The following outward shift of the neighbours, maximum shift of a host atom and defect formation energy of 12 point defects in crystals that contain aluminium come from calculations I ran in VASP with r2SCAN.

```
crystal     crystal structure                                                             defect  mean outward shift of neighbours (Å)  max. shift of a host atom (Å)  defect formation energy (eV)
Sc3Al2InN6                 C2                         Al vacancy (site 2 of 2), cell of 35 atoms                                  0.17                           0.19                          8.14
Sc3AlN4                  C2/m                N vacancy (next to 2 Al and 4 Sc), cell of 47 atoms                                  0.08                           0.13                          3.79
Al5AsP4                  Imm2          P-on-Al antisite (next to 2 As and 2 P), cell of 30 atoms                                  0.06                           0.10                          3.33
NbAlRu2               Heusler                                Al-on-Ru antisite, cell of 32 atoms                                  0.04                           0.04                          1.69
Al5GaP6                    Cm                         Al vacancy (site 3 of 5), cell of 35 atoms                                  0.01                           0.04                          5.42
Li3MgAl4                P-4m2  Al-on-Li antisite (next to 8 Al, 2 Li and 2 Mg), cell of 32 atoms                                  0.00                           0.16                          0.99
Ti2NbAl9                 C2/m                         Al vacancy (site 4 of 4), cell of 23 atoms                                 -0.01                           0.05                          2.58
AlNiCu                   P3m1                                Ni-on-Al antisite, cell of 27 atoms                                 -0.03                           0.07                         -0.40
Al                   P6_3/mmc                         Al vacancy (site 1 of 2), cell of 35 atoms                                 -0.03                           0.03                          0.79
Al7Cu                    C2/m                         Al vacancy (site 4 of 4), cell of 31 atoms                                 -0.03                           0.12                          0.76
AlIn5N6                  P3m1                  Al-on-In antisite (site 2 of 5), cell of 36 atoms                                 -0.22                           0.24                         -2.90
Al4SbAs2P                P3m1                         As vacancy (site 1 of 2), cell of 31 atoms                                 -0.35                           1.03                          4.18
```

At the top end of maximum shift of a host atom is the As vacancy in Al4SbAs2P with 1.03 Å. At the bottom end is the Al vacancy in Al with 0.03 Å. Sorting by outward shift of the neighbours does not bring the maximum shift of a host atom into any clear order. Averaged over the 3 crystals that contain phosphorus, the maximum shift of a host atom is 0.39 Å. For the rest it is 0.11 Å. I treat the defects as neutral and give their energies for atoms exchanged with the pure elements.